Tabulated density of states near the Fermi level, formation energy and volume per atom of crystals of space group Cm

The table below lists the density of states near the Fermi level, formation energy and volume per atom of 8 crystals of space group Cm, calculated with PBEsol in GPAW 26.7.0. The mean atomic mass follows from the chemical formula, so it does not depend on the calculations.

```
crystal    DOS within 0.2 eV of the Fermi level (states/eV per atom)  mean atomic mass (u)  formation energy (eV/atom)  volume per atom (Å³)
TaVH                                                             0.6                  77.6                     -0.1721                  11.1
Co2CuAg                                                          0.9                  72.3                      0.3081                  12.4
SiGe2C3                                                          0.2                  34.9                      0.4754                  13.3
HfWN                                                             0.3                 125.4                     -0.8959                  13.3
VWSi3Ge                                                          0.3                  65.3                     -0.3872                  13.4
W2MoSi5Ge                                                        0.1                  75.2                     -0.4186                  13.6
SiSn3C2                                                          0.3                  68.0                      0.5626                  18.6
SiSn2C                                                           0.3                  69.4                      0.3436                  19.3
```

In general, a higher mean atomic mass goes with a lower formation energy, although the trend is not strict. The trend does not hold for Co2CuAg and VWSi3Ge. Although the mean atomic mass of Co2CuAg is higher, at 72.3 u compared with 65.3 u, its formation energy is higher: 0.3081 eV/atom against -0.3872 eV/atom.